# Bulk modulus, minimum optical phonon frequency and elastic constant C13 for a set of crystals that contain lithium

The table below lists the bulk modulus, minimum optical phonon frequency and elastic constant C13 of 9 crystals that contain lithium, all calculated with PET-OMat-S in UPET.

| crystal | bulk modulus (GPa) | min. optical phonon at Γ (cm⁻¹) | C13 (GPa) |
|---|---|---|---|
| Li2ScVRh4 (R-3m) | 139 | 98.3 | 102.35 |
| LiNbO3 (R3c) | 106 | 140.2 | 64.76 |
| Li3Fe3PtO8 (R-3m) | 101 | 99.3 | 41.22 |
| Li4GaNi5 (P4/m) | 86 | 82.0 | 78.91 |
| LiNbO3 (R-3) | 79 | 158.9 | 22.38 |
| Li2MnCoP2 (P-4m2) | 72 | 221.5 | 48.08 |
| LiAgPbN2 (P-4m2) | 70 | 12.1 | 40.43 |
| Li3NbO4 (I-42m) | 59 | 245.3 | 45.70 |
| Li2AgP (P6_3/mmc) | 55 | 45.2 | 8.56 |

The bulk modulus is highest for Li2ScVRh4, at 139 GPa, and lowest for Li2AgP, at 55 GPa. As a rough rule in this table, the elastic constant C13 is higher for crystals whose bulk modulus is higher, although not every pair follows it. This does not hold for LiNbO3 (R-3) and Li3NbO4: the bulk modulus of LiNbO3 (R-3) is higher (79 GPa compared with 59 GPa), but its elastic constant C13 is lower, 22.38 GPa against 45.70 GPa.